**Results for crystals that contain arsenic: volume per atom and density**

The volume per atom and density shown here for 17 crystals that contain arsenic come from SevenNet-l3i5+D3(BJ) calculations run in SevenNet 0.13.0. The mean atomic mass column comes straight from the chemical formula, not from the calculations. These calculations don't settle whether all of the crystals can be made, and some have so far appeared only on paper.

```
crystal      structure  mean atomic mass (u)  volume per atom (Å³)  density (g/cm³)
As2Te2Se           R3m                 96.80                24.707             6.51
La4ZnAs4O        P-43m                 93.67                24.695             6.30
SnPbAs2            R3m                118.94                33.319             5.93
Ga2InSb2As       I-4m2                 95.45                28.550             5.55
AgAsO2              C2                 53.70                16.238             5.49
GaIn4As5           I-4                 90.36                27.407             5.47
AlGa6As4N3         R3m                 56.22                17.482             5.34
AlGa3In2As6       P31m                 76.28                24.737             5.12
SiGeSnAs4           P2                 74.16                24.201             5.09
AlGa2As3         I-4m2                 65.20                22.968             4.71
AlBAs2          Pmn2_1                 46.91                17.512             4.45
Al2GaBAs4           Cm                 54.27                20.321             4.43
Al3InAs4          Amm2                 61.93                24.239             4.24
AlB5As6          P-6m2                 44.21                18.710             3.92
AuAsP2S7            C2                 50.75                22.364             3.77
Ca4As2O         I4/mmm                 46.59                22.128             3.50
Ca2As           I4/mmm                 51.69                26.404             3.25
```

SnPbAs2 comes out on top for volume per atom with 33.319 Å³, while AgAsO2 sits at the bottom with 16.238 Å³. The volume per atom and the mean atomic mass mostly move together, so a larger volume per atom usually means a higher mean atomic mass. Compare Ca2As with SiGeSnAs4. Although the volume per atom of Ca2As is larger (26.404 Å³ against 24.201 Å³), its mean atomic mass is lower, at 51.69 u against 74.16 u. Compare La4ZnAs4O and Al3InAs4: almost the same volume per atom, at 24.695 Å³ and 24.239 Å³, but a mean atomic mass of 93.67 u against 61.93 u. The 3 crystals that contain boron have a mean volume per atom of 18.848 Å³, the others one of 24.246 Å³.